**Computed maximum gap near the Fermi level, change in volume per atom and distance to the site's neighbours for point defects in crystals that contain tin**

Below are 7 point defects in crystals that contain tin with their maximum gap near the Fermi level, change in volume per atom and distance to the site's neighbours, calculated with PBEsol using the unnamed plane-wave code.

```
crystal      crystal structure                      defect  max. gap near the Fermi level (eV)  change in volume (%)  mean distance to neighbours (Å)
Si2Ge3SnN8                  Pm   S-doped, cell of 28 atoms                                 1.7                   4.3                             2.29
TiSnO4                    Cmmm  Zr-doped, cell of 24 atoms                                 1.8                   2.7                             2.08
Hf2SiSnO8                I-4m2  Sb-doped, cell of 48 atoms                                 2.3                   2.3                             1.95
SnO2                      Pbcn                     3.12% F                                 1.0                   1.5                             2.24
IrSnSe                  P2_1/c  Bi-doped, cell of 36 atoms                                 0.5                   0.7                             2.73
MgSnO3                     R-3  In-doped, cell of 40 atoms                                 2.6                   0.5                             2.17
Sn2Pb4Te5Se               P3m1  Ag-doped, cell of 36 atoms                                 0.4                  -2.0                             3.03
```

Of all entries, Ag-doped Sn2Pb4Te5Se has the largest distance to the site's neighbours (3.03 Å) and Sb-doped Hf2SiSnO8 the smallest distance to the site's neighbours (1.95 Å). As a rule, a larger maximum gap near the Fermi level comes with a smaller distance to the site's neighbours here, with some exceptions. S-doped Si2Ge3SnN8 and SnO2 with 3.12% F go against this. S-doped Si2Ge3SnN8 has the larger maximum gap near the Fermi level (1.7 eV against 1.0 eV), yet its distance to the site's neighbours is larger (2.29 Å against 2.24 Å). In the table, 4 crystals contain oxygen. Their mean distance to the site's neighbours is 2.11 Å, compared with 2.68 Å for the rest.